Listed below are 15 films with (001) faces with their electron affinity and minimum direct gap. The values were calculated in VASP at the HSE06 level. The geometries used here came from an earlier relaxation with PBE.

| crystal | crystal structure | film | electron affinity (eV) | minimum direct gap (eV) |
|---|---|---|---|---|
| Rb2KF3(001) | – | 8 Å, Rb at the surface | 0.84 | 6.205 |
| TiGe2O6(001) | C2 | 11.7 Å | 3.67 | 5.858 |
| ZrSiO4(001) | I4_1/a | 13.3 Å | 2.85 | 5.808 |
| SiO2(001) | P4_12_12 | 5.3 Å | 4.31 | 4.972 |
| MgO(001) | rock salt | 6.4 Å | 1.54 | 4.803 |
| ZnWO4(001) | P2/c | 7.5 Å | 4.54 | 4.372 |
| MgTi2O5(001) | Cmcm | 10.1 Å | 3.35 | 4.248 |
| TiO2(001) | rutile | 7.4 Å | 3.60 | 3.124 |
| GaN(001) | rock salt | 12.8 Å | 4.15 | 2.709 |
| SnO2(001) | rutile | 4.9 Å | 5.58 | 2.089 |
| Si2Sn3O10(001) | – | 8 Å, Si at the surface | 7.09 | 2.055 |
| Ge(001) | diamond | 10.1 Å, H-capped | 3.30 | 1.809 |
| Si(001) | C2/m | 17.4 Å, H-capped | 3.78 | 1.733 |
| PbS(001) | rock salt | 18.0 Å | 3.17 | 1.694 |
| Na2InCuP2(001) | P-4m2 | 7.1 Å | 1.70 | 0.815 |

In this set of crystals, the minimum direct gap gave no clear indication of the electron affinity. No crystal in the table had an electron affinity above that of Si2Sn3O10(001), which was 7.09 eV, or below that of Rb2KF3(001), which was 0.84 eV.